Formation energy and band gap of crystals that contain zinc

We used Quantum ESPRESSO 7.5 with PBE to calculate the formation energy and band gap of 12 crystals that contain zinc. The table shows the values. The column for mean atomic mass is derived from the formula alone.

```json
[
  {"crystal": "Zn11Cd", "structure": "Pmm2", "formation energy (eV/atom)": 0.04, "band gap (eV)": 0.00, "mean atomic mass (u)": 69},
  {"crystal": "ZnCdC2S6", "structure": "R-3", "formation energy (eV/atom)": 0.02, "band gap (eV)": 0.60, "mean atomic mass (u)": 39},
  {"crystal": "ZnAu3", "structure": "Cu3Au type", "formation energy (eV/atom)": -0.13, "band gap (eV)": 0.00, "mean atomic mass (u)": 164},
  {"crystal": "ZnNi", "structure": "R-3m", "formation energy (eV/atom)": -0.13, "band gap (eV)": 0.00, "mean atomic mass (u)": 62},
  {"crystal": "Zn6TeS5", "structure": "P3m1", "formation energy (eV/atom)": -0.71, "band gap (eV)": 0.18, "mean atomic mass (u)": 57},
  {"crystal": "Zn7HgS8", "structure": "Pm", "formation energy (eV/atom)": -0.71, "band gap (eV)": 1.36, "mean atomic mass (u)": 57},
  {"crystal": "Mg4ZnCd3Se3S5", "structure": "Cm", "formation energy (eV/atom)": -1.01, "band gap (eV)": 1.75, "mean atomic mass (u)": 56},
  {"crystal": "Mg2Zn2GeO5", "structure": "R3m", "formation energy (eV/atom)": -1.71, "band gap (eV)": 0.73, "mean atomic mass (u)": 33},
  {"crystal": "LaZnSbO", "structure": "P4/nmm", "formation energy (eV/atom)": -1.75, "band gap (eV)": 0.00, "mean atomic mass (u)": 86},
  {"crystal": "Sr2ZnReO6", "structure": "Fm-3m", "formation energy (eV/atom)": -2.14, "band gap (eV)": 0.00, "mean atomic mass (u)": 52},
  {"crystal": "Ca8ZnSnO10", "structure": "R-3m", "formation energy (eV/atom)": -2.56, "band gap (eV)": 1.72, "mean atomic mass (u)": 33},
  {"crystal": "Y2ZrZnO6", "structure": "P2_1/c", "formation energy (eV/atom)": -3.05, "band gap (eV)": 2.84, "mean atomic mass (u)": 43}
]
```

There is a tendency for the mean atomic mass to decrease as the band gap increases. The tendency does not hold for Mg4ZnCd3Se3S5 and ZnCdC2S6. Although the band gap of Mg4ZnCd3Se3S5 is larger (1.75 eV against 0.60 eV), its mean atomic mass is higher (56 u against 39 u).